Computed surface energy and mean nearest-neighbour distance across films with (110) faces

Calculations with UPET at the PET-OMAD-S level have now been completed for 9 films with (110) faces, and the table gives their surface energy and mean nearest-neighbour distance.

```
crystal,crystal structure,film,surface energy (J/m²),mean nearest-neighbour distance (Å)
ScN(110),rock salt,4.7 Å,3.21,2.1710
Sc2Ta2GaAs(110),F222,9.1 Å,1.77,2.7065
Ti2ZnPd(110),P4/mmm,4.5 Å,1.63,2.6502
Ga2InP3(110),Cmc2_1,11.7 Å,0.70,2.3558
CuInS2(110),I-42d,5.8 Å,0.45,2.2723
InAgS2(110),I-42d,6.3 Å,0.40,2.4268
SrMgSe2(110),P4/mmm,11.8 Å,0.23,2.7906
CsCl(110),CsCl type,14.4 Å,0.16,3.4798
Rb3I2Br(110),P4/mmm,6.0 Å,0.13,3.5435
```

Looking across the table, surface energy tends to fall as mean nearest-neighbour distance rises, although the trend is not strict. The trend does not hold for Sc2Ta2GaAs(110) and CuInS2(110). Although Sc2Ta2GaAs(110) has the larger mean nearest-neighbour distance (2.7065 Å against 2.2723 Å), its surface energy is higher: 1.77 J/m² against 0.45 J/m². Ranked by mean nearest-neighbour distance, Rb3I2Br(110) stands at the top with 3.5435 Å and ScN(110) at the bottom with 2.1710 Å.